**Band gaps calculated for crystals that contain sulfur**

Using VASP, we computed the band gaps of 9 crystals that contain sulfur at the HSE06 level. The results are listed in the table. The crystal structures used in these calculations had been relaxed beforehand with r2SCAN+rVV10. The mean atomic mass listed in the table is not a calculated quantity but follows directly from the chemical formula. It should be kept in mind that such calculations do not establish whether every one of these crystals can be synthesised, and several exist only on paper.

\begin{tabular}{lrrr}
\hline
crystal & structure & band gap (eV) & mean atomic mass (u) \\
\hline
BS & NiAs type & 0.00 & 21.4 \\
H2C9S2I2N2 & P-1 & 2.11 & 26.8 \\
Mn2P2Se3S3 & R3 & 2.59 & 50.5 \\
CoBiS3 & C2/m & 1.11 & 72.8 \\
WMoTeS3 & P2\_1/m & 1.10 & 83.9 \\
Cd2SeS & P4/nmm & 0.57 & 84.0 \\
CdPbS2 & P-6m2 & 0.00 & 95.9 \\
Au3AsSeS2 & Cm & 1.08 & 115.6 \\
Tl3AsSeS2 & Cm & 1.43 & 118.7 \\
\hline
\end{tabular}

The band gap does not follow the mean atomic mass in any clear way across the table.